This table collects calculated maximum gap near the Fermi level and maximum atomic spin moment for 6 aluminium vacancies, obtained with HSE06 in the unnamed code. All crystal structures had previously been relaxed using PBEsol.

```
crystal     crystal structure                                      defect  max. gap near the Fermi level (eV)  max. spin moment of an atom (μB)
Al3InP4                 I-42m  Al vacancy (site 2 of 2), cell of 31 atoms                                1.55                              0.10
Li2AlGaO4                C2/m                Al vacancy, cell of 31 atoms                                5.06                              0.45
AlGaO3                    R32                Al vacancy, cell of 39 atoms                                4.41                              0.55
GaAlN2                   P3m1  Al vacancy (site 1 of 3), cell of 47 atoms                                1.07                              0.58
Ti2AlCuO6                  R3                Al vacancy, cell of 39 atoms                                0.98                              0.79
MnZnAl4Te8                 C2  Al vacancy (site 2 of 2), cell of 27 atoms                                1.03                              4.27
```

Most crystals with a larger maximum gap near the Fermi level show a smaller maximum atomic spin moment. The Al vacancy in Li2AlGaO4 has a larger maximum gap near the Fermi level than the Al vacancy in Al3InP4, 5.06 eV against 1.55 eV. Its maximum atomic spin moment is nevertheless larger, 0.45 μB against 0.10 μB.